**Table of defect formation energy, maximum shift of a host atom and outward shift of the neighbours for carbon vacancies**

I calculated the defect formation energy, maximum shift of a host atom and outward shift of the neighbours for 15 carbon vacancies with SevenNet-l3i5, using SevenNet, and list the results below.

```
crystal    crystal structure                                               defect  defect formation energy (eV)  max. shift of a host atom (Å)  mean outward shift of neighbours (Å)
CsCuC2              P4_2/mmc                          C vacancy, cell of 31 atoms                         2.605                            0.8                                  -0.6
WSiC2                    R3m            C vacancy (4-fold site), cell of 27 atoms                         0.697                            0.7                                   0.1
CaCN2                   R-3m                          C vacancy, cell of 51 atoms                         2.249                            0.6                                  -0.6
NbGaC2                P6_3mc  C vacancy (next to 3 Ga and 1 Nb), cell of 31 atoms                        -1.496                            0.5                                   0.2
TaSiC2                   R3m  C vacancy (next to 3 Si and 1 Ta), cell of 27 atoms                         1.829                            0.4                                   0.0
Si2C3                  I-4m2            C vacancy (site 4 of 4), cell of 49 atoms                         2.796                            0.1                                  -0.1
SiC                   P6_3mc            C vacancy (site 1 of 3), cell of 47 atoms                         2.350                            0.1                                  -0.1
Hf2TaNbC4               C2/m            C vacancy (site 4 of 4), cell of 31 atoms                         1.273                            0.1                                   0.1
TiTaNbC3                  Pm            C vacancy (site 3 of 6), cell of 23 atoms                         0.765                            0.1                                   0.1
Hf4WC5                  R-3m            C vacancy (site 2 of 3), cell of 29 atoms                         1.539                            0.1                                   0.1
Ti3VSi2C2               P3m1           C vacancy (next to 6 Ti), cell of 31 atoms                         2.317                            0.1                                   0.1
ZrTa5C6                P-3m1            C vacancy (site 1 of 3), cell of 47 atoms                         0.576                            0.1                                   0.1
Hf3GaC                  Cmcm                          C vacancy, cell of 29 atoms                         2.487                            0.1                                   0.1
Hf4CN3                  Cmmm                          C vacancy, cell of 31 atoms                         2.146                            0.1                                   0.0
Ti8C5                   R-3m            C vacancy (site 1 of 3), cell of 25 atoms                         0.709                            0.1                                   0.1
```

Of all entries, the C vacancy in Si2C3 shows the highest defect formation energy (2.796 eV) and the C vacancy in NbGaC2 the lowest (-1.496 eV). I see a general tendency for the defect formation energy to decrease as the outward shift of the neighbours increases. The C vacancy in Hf3GaC goes against this. Its outward shift of the neighbours is larger than that of the C vacancy in TaSiC2 (0.1 Å against 0.0 Å), yet its defect formation energy is higher (2.487 eV against 1.829 eV). Among the 3 entries that contain niobium, the defect formation energy averages 0.181 eV. The remaining crystals average 1.858 eV.

The energies below are for neutral defects, taking the pure elements as the source and sink of the exchanged atoms.